We calculated the basal-plane Drude plasma energy and electron mean free path at 300 K for 12 crystals of space group P6_3/mmc, using PBEsol in the unnamed code, and collected the results in the table that follows.

| crystal | basal-plane Drude plasma energy (eV) | electron mean free path at 300 K (nm) |
|---|---|---|
| Sc2In | 2.3 | 2 |
| Zr2S | 2.5 | 5 |
| Ti2Ga | 2.8 | 2 |
| Hf2S | 3.1 | 6 |
| Y | 3.4 | 3 |
| SrPtAs | 5.7 | 3 |
| LiAuGe | 5.8 | 7 |
| Pd | 6.3 | 4 |
| Pt | 7.7 | 3 |
| Rh | 8.1 | 6 |
| Cu | 8.7 | 37 |
| Au | 8.7 | 32 |

The basal-plane Drude plasma energy and the electron mean free path at 300 K go the same way on the whole, in that the higher the one, the longer the other, as a rule rather than without fail. The tendency does not hold for every pair. Pt has the higher basal-plane Drude plasma energy (7.7 eV against 3.1 eV for Hf2S), yet its electron mean free path at 300 K of 3 nm is shorter than that of Hf2S, at 6 nm.